**Calculated shear modulus and mean nearest-neighbour distance of crystals that contain gallium**

For 10 crystals that contain gallium, the shear modulus and mean nearest-neighbour distance listed here were obtained from calculations with WC, carried out in SIESTA 5.4.2.

```
crystal       structure  shear modulus (GPa)  mean nearest-neighbour distance (Å)
AlGaAg2Te4          I-4                15.49                               2.6676
GaInBiAs           Pmm2                20.34                               2.6325
AlGaBi2            P3m1                21.49                               2.7597
GaCuSe2           I-42d                25.20                               2.4215
Ga3InSb4          P-43m                25.72                               2.6968
Al2GaInSe6           R3                31.10                               2.5638
Ga4Sb3P           P-43m                33.13                               2.5223
GaP         zinc blende                53.66                               2.3707
ScGaO3             R-3c                73.47                               1.8795
Sc2GaN3          I4/mmm               144.68                               2.1694
```

At the upper end of the range in shear modulus stands Sc2GaN3, with 144.68 GPa. At the lower end stands AlGaAg2Te4, with 15.49 GPa. A tendency is apparent: the mean nearest-neighbour distance is mostly smaller in those crystals where the shear modulus is higher. An exception is found in AlGaBi2 and AlGaAg2Te4. The shear modulus of AlGaBi2 is higher (21.49 GPa against 15.49 GPa), but its mean nearest-neighbour distance, at 2.7597 Å, is larger than that of AlGaAg2Te4, at 2.6676 Å.